# Computed elastic constant C11, transverse speed of sound, density of states near the Fermi level and volume per atom for crystals that contain zinc

We used SIESTA with PBE to calculate the elastic constant C11, transverse speed of sound, density of states near the Fermi level and volume per atom of 18 crystals that contain zinc. The table shows the values. PBE usually gives volumes slightly larger than measured, and so densities slightly too low.

\begin{tabular}{lrrrr}
\hline
crystal & C11 (GPa) & transverse speed of sound (km/s) & DOS within 0.2 eV of the Fermi level (states/eV per atom) & volume per atom (Å³) \\
\hline
Zn3W (Cu3Au type) & 258 & 2.915 & 0.23 & 14.165 \\
ZnPtGe2 (P-3m1) & 108 & 1.703 & 0.42 & 18.779 \\
LaZn3Si2 (P6/mmm) & 121 & 2.525 & 0.46 & 18.439 \\
ZnCuSe2 (R3m) & 82 & 1.783 & 0.56 & 23.052 \\
VZn3 (Cu3Au type) & 186 & 3.181 & 0.49 & 13.857 \\
NbZn3 (Cu3Au type) & 221 & 3.308 & 0.35 & 15.057 \\
MnZn3 (Cu3Au type) & 122 & 2.541 & 0.55 & 13.541 \\
NbZn2 (cubic Laves) & 308 & 3.543 & 0.42 & 14.908 \\
ZnAlAu (half-Heusler) & 104 & 1.178 & 0.34 & 18.713 \\
ZnSiSb2 (R3m) & 72 & 1.937 & 0.23 & 29.351 \\
La2ZnAu (P4/mmm) & 81 & 1.619 & 0.92 & 26.501 \\
Zn2Pt (antifluorite) & 133 & 1.310 & 0.28 & 17.690 \\
LuMgZn2 (Heusler) & 120 & 2.575 & 0.33 & 18.685 \\
ZnAlCo (half-Heusler) & 163 & 2.226 & 0.57 & 14.846 \\
ZnAlPd (half-Heusler) & 104 & 0.666 & 0.41 & 17.517 \\
Zn3Mo (Cu3Au type) & 245 & 3.269 & 0.25 & 14.151 \\
ZnCuO2 (R3m) & 200 & 2.146 & 0.68 & 12.042 \\
ZnAu3 (Cu3Au type) & 146 & 1.180 & 0.31 & 17.286 \\
\hline
\end{tabular}

The transverse speed of sound ranges from 0.666 km/s for ZnAlPd to 3.543 km/s for NbZn2. The elastic constant C11 and the transverse speed of sound tend to rise together.

The tendency does not hold for ZnAu3 and ZnSiSb2. Although the elastic constant C11 of ZnAu3 is higher (146 GPa against 72 GPa), its transverse speed of sound is lower (1.180 km/s against 1.937 km/s). Crystals that contain gold (3 of them) have a mean transverse speed of sound of 1.326 km/s, compared with 2.375 km/s for the others.